Point defects in crystals that contain lithium compared by maximum atomic spin moment and gap between filled and empty levels

Computed with PBEsol (Quantum ESPRESSO): maximum atomic spin moment and gap between filled and empty levels for 9 point defects in crystals that contain lithium.

| crystal | crystal structure | defect | max. spin moment of an atom (μB) | gap between filled and empty levels (eV) |
|---|---|---|---|---|
| Li2MnF5 | C2/c | Pt-doped, cell of 32 atoms | 3.139 | 0.96 |
| LiSi2N3 | Cmc2_1 | Si vacancy, cell of 35 atoms | 0.880 | 0.06 |
| Cs2LiGaH4F2 | C2/m | Ti-doped, cell of 40 atoms | 0.547 | 0.95 |
| Li2H2SeO5 | P2_1 | 10% N | 0.539 | 0.77 |
| LiMgVO4 | Cmcm | Zn-doped, cell of 28 atoms | 0.411 | 0.15 |
| Li4TaAlO6 | Amm2 | Li vacancy (5-fold site), cell of 35 atoms | 0.185 | 0.00 |
| LiCoO2 | R-3m | Ge-doped, cell of 28 atoms | 0.137 | 0.00 |
| Li2O | antifluorite | Hg-doped, cell of 48 atoms | 0.129 | 0.34 |
| CaLi2SiO4 | I-42m | Ca-on-Li antisite, cell of 32 atoms | 0.102 | 0.00 |

The maximum atomic spin moment and the gap between filled and empty levels tend to move together: larger maximum atomic spin moment, larger gap between filled and empty levels. The Si vacancy in LiSi2N3 and Li2H2SeO5 with 10% N go against this: the Si vacancy in LiSi2N3 has the larger maximum atomic spin moment (0.880 μB vs 0.539 μB), yet its gap between filled and empty levels is smaller (0.06 eV vs 0.77 eV).